# Calculated elastic constant C12, density and volume per atom of crystals of two elements

The following elastic constant C12, density and volume per atom of 10 crystals of two elements come from calculations I ran in SIESTA with optB88-vdW.

| crystal | C12 (GPa) | density (g/cm³) | volume per atom (Å³) |
|---|---|---|---|
| NaPt2 (cubic Laves) | 93.2 | 12.606 | 18.14 |
| NiSn (CsCl type) | 105.9 | 9.013 | 16.34 |
| TiRu (CsCl type) | 122.3 | 8.433 | 14.66 |
| TaTe4 (P4/mcc) | 18.1 | 7.353 | 31.23 |
| LaCd (CsCl type) | 49.0 | 7.035 | 29.66 |
| Ag2O (Pn-3m) | 76.2 | 6.909 | 18.56 |
| CdO (zinc blende) | 97.7 | 6.340 | 16.82 |
| ScSb (rock salt) | 24.4 | 5.444 | 25.43 |
| SnS2 (P6_3mc) | 30.8 | 4.305 | 23.51 |
| TiO2 (P4_2/mnm) | 197.1 | 4.167 | 10.61 |

TiO2 has the highest elastic constant C12 in the table, at 197.1 GPa, and TaTe4 the lowest, at 18.1 GPa. Where the elastic constant C12 is higher, the volume per atom tends to be smaller. LaCd and ScSb go against this: LaCd has the higher elastic constant C12 of the two (49.0 GPa against 24.4 GPa), yet its volume per atom is larger (29.66 Å³ against 25.43 Å³).